# Band gaps of crystals of space group Pm that contain sulfur

This table holds band gaps for 8 crystals of space group Pm that contain sulfur. The values come from HSE06@PBE calculations run in GPAW. Before these calculations, the structures were relaxed with PBE. Unlike the other columns, the mean atomic mass comes from the formula and was not calculated.

| crystal | mean atomic mass (u) | band gap (eV) |
|---|---|---|
| Zn7HgSe7S | 77.69 | 1.530 |
| Zr2AsP3S12 | 40.83 | 2.345 |
| Mg3Zn4CdS8 | 43.96 | 3.228 |
| BeCd2HgS4 | 70.33 | 1.884 |
| ZnCd5Se5S | 87.86 | 1.333 |
| MgSnPb4Se5S | 116.56 | 0.454 |
| In4SeS3 | 79.30 | 1.935 |
| Li2H2SO | 10.66 | 4.213 |

Li2H2SO tops the table in band gap with 4.213 eV, while MgSnPb4Se5S comes last with 0.454 eV. In most pairs, the crystal with the higher mean atomic mass has the smaller band gap. Compare Mg3Zn4CdS8 with Zr2AsP3S12. With 43.96 u, Mg3Zn4CdS8 has a higher mean atomic mass than Zr2AsP3S12 (40.83 u), and still its band gap of 3.228 eV is larger than that of Zr2AsP3S12, which is 2.345 eV.